## Lattice parameter a and lattice parameter b of crystals of space group Cmm2

For 7 crystals of space group Cmm2, optB88-vdW calculations in SIESTA yield the lattice parameter a and lattice parameter b shown in the table. Unlike the other columns, the mean atomic mass follows from the formula rather than from the calculations.

| crystal | a (Å) | mean atomic mass (u) | b (Å) |
|---|---|---|---|
| Hf2TiNbO8 | 6.748 | 52 | 6.7987 |
| NiCu3Se2S2 | 7.443 | 59 | 7.7098 |
| FeCu3Se2S2 | 7.551 | 59 | 7.7732 |
| MnCu3Se2S2 | 7.629 | 58 | 7.8982 |
| VCu3Se2S2 | 7.670 | 58 | 7.8903 |
| Hf2TiNbS8 | 8.489 | 63 | 8.5581 |
| Hf2TiNbSe8 | 8.959 | 94 | 9.0300 |

At 8.959 Å, the lattice parameter a of Hf2TiNbSe8 is the largest in the set. Hf2TiNbO8 has the smallest, 6.748 Å. Crystals with a larger lattice parameter b mostly have a larger lattice parameter a as well. MnCu3Se2S2 and VCu3Se2S2 go the other way. MnCu3Se2S2 has the larger lattice parameter b, 7.8982 Å against 7.8903 Å, and still its lattice parameter a is smaller, 7.629 Å against 7.670 Å.